### Calculated electron affinity, minimum direct gap and ionisation energy of films that contain germanium

We report the electron affinity, minimum direct gap and ionisation energy of 17 films that contain germanium. Every value results from a calculation with PBEsol in VASP. Before computing these values, we optimize the structures with PBE.

| crystal | crystal structure | film | electron affinity (eV) | minimum direct gap (eV) | ionisation energy (eV) |
|---|---|---|---|---|---|
| SiGeSn2(11-20) | P3m1 | 6.4 Å, H-capped | 3.487 | 1.7 | 4.988 |
| Si3Ge(11-20) | R3m | 7.8 Å, H-capped | 3.557 | 1.1 | 4.669 |
| Li4SiGeS6(010) | Cm | 11.8 Å | 3.596 | 2.5 | 5.962 |
| SiGe(010) | Imm2 | 17.8 Å, H-capped | 3.659 | 0.8 | 4.420 |
| SiGe3Sn2(010) | Cm | 8.5 Å, H-capped | 3.683 | 1.1 | 4.593 |
| Si4Ge(100) | C2/m | 16.9 Å, H-capped | 3.836 | 0.9 | 4.633 |
| Ge2TeS(010) | Cm | 8.1 Å | 4.073 | 1.1 | 4.977 |
| GeSn2Te2Se(11-20) | P3m1 | 8.7 Å | 4.091 | 0.8 | 4.773 |
| Si2GeSnC2(11-20) | P3m1 | 3.5 Å | 4.124 | 0.9 | 4.704 |
| Ge3TeSeS(010) | Cm | 4.0 Å | 4.155 | 1.1 | 5.059 |
| Si2GeC(11-20) | R3m | 3.4 Å | 4.274 | 0.9 | 4.851 |
| Si5Ge2C(100) | I-4 | 5.3 Å | 4.291 | 0.8 | 4.899 |
| ZnGeP2(110) | I-42d | 3.9 Å | 4.448 | 1.3 | 5.734 |
| ZnGeN2(010) | Pna2_1 | 13.0 Å | 4.536 | 1.5 | 6.032 |
| GeSe2(110) | I-42d | 12.9 Å | 4.706 | 1.4 | 6.133 |
| GeO2(0001) | P3_221 | 9.6 Å | 5.056 | 3.3 | 8.284 |
| ZrGeO4(100) | Cmmm | 9.9 Å | 7.049 | 0.5 | 7.560 |

The ionisation energy and the electron affinity follow a common trend: where the ionisation energy is higher, the electron affinity is usually larger too. The trend does not hold for Li4SiGeS6(010) and Si2GeSnC2(11-20). Although the ionisation energy of Li4SiGeS6(010) is higher (5.962 eV against 4.704 eV), its electron affinity is smaller (3.596 eV against 4.124 eV). We find a further counterexample in SiGeSn2(11-20) and Si4Ge(100). With 4.988 eV, SiGeSn2(11-20) has the higher ionisation energy, while Si4Ge(100) reaches 4.633 eV. The electron affinity of SiGeSn2(11-20), however, is smaller, at 3.487 eV compared with 3.836 eV for Si4Ge(100). Averaged over the 9 crystals that contain silicon, the ionisation energy is 4.858 eV. The other crystals give a mean of 6.069 eV. Of all entries, GeO2(0001) shows the highest ionisation energy, at 8.284 eV, while SiGe(010) shows the lowest ionisation energy, at 4.420 eV.